Computed longitudinal speed of sound, elastic constant C44, elastic constant C13 and c-axis Drude plasma energy across crystals of space group I4/mmm

Calculated with r2SCAN in the unnamed code, the longitudinal speed of sound, elastic constant C44, elastic constant C13 and c-axis Drude plasma energy of 8 crystals of space group I4/mmm are collected in the table below.

| crystal | longitudinal speed of sound (km/s) | C44 (GPa) | C13 (GPa) | c-axis Drude plasma energy (eV) |
|---|---|---|---|---|
| Ti2VCN2 | 10.149 | 180.3 | 129.49 | 2.608 |
| Zr3CN2 | 8.330 | 159.9 | 114.97 | 4.905 |
| HfTi2N3 | 7.829 | 149.7 | 120.84 | 3.458 |
| Nb2W3 | 5.165 | 88.9 | 166.23 | 6.471 |
| NiCu2Pt | 4.664 | 87.4 | 178.46 | 5.427 |
| NbMo2 | 6.245 | 83.0 | 146.44 | 6.738 |
| TiH2 | 6.823 | 19.8 | 116.76 | 3.373 |
| Al3Ag | 5.306 | 18.8 | 52.20 | 9.894 |

C-axis Drude plasma energy ranges from 2.608 eV for Ti2VCN2 up to 9.894 eV for Al3Ag. By and large, c-axis Drude plasma energy decreases as longitudinal speed of sound increases across these crystals. Compare Zr3CN2 with TiH2. The longitudinal speed of sound of Zr3CN2 is higher (8.330 km/s against 6.823 km/s), yet its c-axis Drude plasma energy (4.905 eV) is higher than that of TiH2 (3.373 eV).